## Density, mean nearest-neighbour distance and formation energy for a set of crystals of space group I4/mmm

The density, mean nearest-neighbour distance and formation energy were calculated for 12 crystals of space group I4/mmm. The method is PET-OMAD-S. The program is UPET. The mean atomic mass comes from the formula, not from the calculations.

| crystal | density (g/cm³) | mean nearest-neighbour distance (Å) | mean atomic mass (u) | formation energy (eV/atom) |
|---|---|---|---|---|
| Sn3Te2S | 6.233 | 2.949 | 107.2 | −0.31 |
| Mg2Zn | 3.319 | 2.820 | 38.0 | −0.04 |
| InAu3Sb2 | 11.655 | 2.787 | 158.2 | −0.04 |
| LaAl4 | 3.997 | 2.720 | 49.4 | −0.25 |
| NaGa4 | 5.127 | 2.672 | 60.4 | −0.14 |
| TaP2 | 9.619 | 2.636 | 81.0 | −0.65 |
| WSi2 | 9.930 | 2.593 | 80.0 | −0.44 |
| CaCu2Si2 | 4.722 | 2.509 | 44.7 | −0.46 |
| Ba2CaN2 | 4.519 | 2.414 | 68.6 | −0.37 |
| Ta2S5 | 3.724 | 2.315 | 74.6 | −0.49 |
| Zr2Hf2C3N | 9.991 | 2.300 | 73.7 | −1.28 |
| TiTa2N3 | 12.286 | 2.106 | 75.3 | −1.40 |

- The formation energy and the mean nearest-neighbour distance tend to rise together. A higher formation energy mostly goes with a larger mean nearest-neighbour distance.
- The tendency does not hold for Ba2CaN2 and TaP2. The formation energy of Ba2CaN2 is higher (−0.37 eV/atom, against −0.65 eV/atom for TaP2). Its mean nearest-neighbour distance is smaller (2.414 Å, against 2.636 Å).
- The largest value of the mean nearest-neighbour distance is 2.949 Å, for Sn3Te2S. The smallest is 2.106 Å, for TiTa2N3.